This table collects calculated effective hole mass and effective electron mass for 11 crystals that contain gallium, obtained with r2SCAN as implemented in GPAW. Structural relaxation preceded the calculations and was done with PBE+D3(BJ).

```
crystal    structure  hole mass (mₑ)  electron mass (mₑ)
Al3Ga5S8        P3m1             0.7                0.69
Ga3InS4         P3m1             0.4                0.55
Al3Ga5Se8       P3m1             0.4                0.53
Al3Ga5Te8       P3m1             0.3                0.32
GaInS2        P6_3mc             0.4                0.19
Ga3InSe4        P3m1             0.3                0.13
Ga2TeSe          R3m             0.2                0.12
Ga2TeSe         P3m1             0.2                0.12
GaInSe2           Cm             0.2                0.12
GaInSe2          R3m             0.2                0.11
GaInTeSe        P3m1             0.1                0.09
```

Among these crystals, the largest effective electron mass belongs to Al3Ga5S8, at 0.69 mₑ, and the smallest to GaInTeSe, at 0.09 mₑ. On the whole, the effective electron mass follows the effective hole mass, with a larger effective hole mass usually accompanied by a larger effective electron mass. For GaInS2 and Al3Ga5Te8, the tendency is reversed. Although GaInS2 has the larger effective hole mass (0.4 mₑ against 0.3 mₑ), its effective electron mass of 0.19 mₑ is smaller than that of Al3Ga5Te8, 0.32 mₑ. Averaged over the 3 crystals that contain aluminium, the effective electron mass is 0.51 mₑ, compared with 0.18 mₑ for the rest.